For 9 point defects in crystals that contain silicon, the table gives the defect formation energy, maximum shift of a host atom and outward shift of the neighbours as calculated with PET-MAD-S 1.6. The calculations were run in UPET 0.3.1.

```
crystal,crystal structure,defect,defect formation energy (eV),max. shift of a host atom (Å),mean outward shift of neighbours (Å)
Pd2Si,P-62m,"Si vacancy (site 1 of 2), cell of 26 atoms",1.92,0.31,0.073
Si9Ge5,R3m,"Ge vacancy (site 2 of 5), cell of 41 atoms",3.25,2.29,-0.625
Si2Ge5C5,Pm,"C vacancy (site 5 of 5), cell of 23 atoms",1.00,0.47,0.470
Hf2Ti5IrSi8,Pm,"Ti vacancy (site 4 of 5), cell of 31 atoms",2.54,0.15,-0.073
CoSi,P2_13,"Si-on-Co antisite, cell of 32 atoms",2.68,0.16,0.027
BaSrSi4,P2/m,"Ba vacancy, cell of 23 atoms",2.18,0.09,-0.026
Si5Ge,I-4m2,"Si vacancy (site 1 of 3), cell of 29 atoms",4.01,0.22,-0.217
Pd6Si2Ge,P-6,"Si vacancy (site 1 of 2), cell of 26 atoms",2.20,0.27,0.065
ZrTa3Si2,Pmc2_1,"Ta vacancy (next to 4 Si, 7 Ta and 4 Zr), cell of 23 atoms",3.14,0.10,-0.004
```

The outward shift of the neighbours ranges from -0.625 Å for the Ge vacancy in Si9Ge5 to 0.470 Å for the C vacancy in Si2Ge5C5. In this table, a larger outward shift of the neighbours mostly goes along with a lower defect formation energy. One exception is the Si-on-Co antisite in CoSi compared with the Ba vacancy in BaSrSi4: its outward shift of the neighbours is larger, 0.027 Å against -0.026 Å, but its defect formation energy of 2.68 eV is higher than the 2.18 eV of the Ba vacancy in BaSrSi4. Defect energies in this workflow are for neutral defects, where atoms are exchanged with the pure elements.